**Computed defect formation energy and outward shift of the neighbours of point defects in crystals that contain zinc**

This table gives computed defect formation energy and outward shift of the neighbours for 13 point defects in crystals that contain zinc. The calculations used PET-OMat-S as implemented in UPET 0.3.1.

| crystal | crystal structure | defect | defect formation energy (eV) | mean outward shift of neighbours (Å) |
|---|---|---|---|---|
| Zn2TeSe | P3m1 | Te vacancy (site 1 of 3), cell of 35 atoms | 2.886 | -0.4 |
| ZnHgS2 | R3m | Zn-on-Hg antisite, cell of 28 atoms | -1.487 | -0.2 |
| ZnBeSe2 | R3m | Be-on-Zn antisite, cell of 28 atoms | -0.306 | -0.2 |
| Mg6Zn2BN | P4/mmm | B-on-Zn antisite, cell of 40 atoms | 2.128 | -0.1 |
| ZnHg3Se2S2 | Pmm2 | Zn vacancy, cell of 31 atoms | 2.713 | -0.1 |
| Ta4Zn5 | I4/mmm | Ta vacancy, cell of 26 atoms | 2.210 | 0.0 |
| MgZn5O6 | Cm | Mg-on-Zn antisite (site 5 of 5), cell of 24 atoms | -2.403 | 0.0 |
| ZnSiN2 | P3m1 | N-on-Si antisite, cell of 36 atoms | 3.230 | 0.0 |
| ZnS | R3m | Zn vacancy (site 1 of 4), cell of 31 atoms | 3.904 | 0.0 |
| MgZn5Te3Se3 | P3m1 | Mg-on-Te antisite (next to 3 Mg and 1 Zn), cell of 36 atoms | 3.570 | 0.1 |
| Mg4ZnCdO6 | P-3m1 | Cd-on-Mg antisite (site 2 of 2), cell of 48 atoms | 4.009 | 0.1 |
| ZnCdTeSe | P3m1 | Cd-on-Te antisite, cell of 36 atoms | 2.978 | 0.1 |
| MgZnO2 | P3m1 | Mg vacancy (site 3 of 3), cell of 35 atoms | 7.995 | 0.3 |

The defect formation energy spans from -2.403 eV for the Mg-on-Zn antisite in MgZn5O6 to 7.995 eV for the Mg vacancy in MgZnO2. A higher defect formation energy usually goes with a larger outward shift of the neighbours in this set. An exception appears for the Te vacancy in Zn2TeSe and the Mg-on-Zn antisite in MgZn5O6. Their defect formation energies are 2.886 eV and -2.403 eV, so the defect formation energy of the Te vacancy in Zn2TeSe is higher. Their outward shifts of the neighbours are -0.4 Å and 0.0 Å, so the outward shift of the neighbours of the Te vacancy in Zn2TeSe is smaller. All defects are neutral, and their energies are given for exchange of atoms with the pure elements.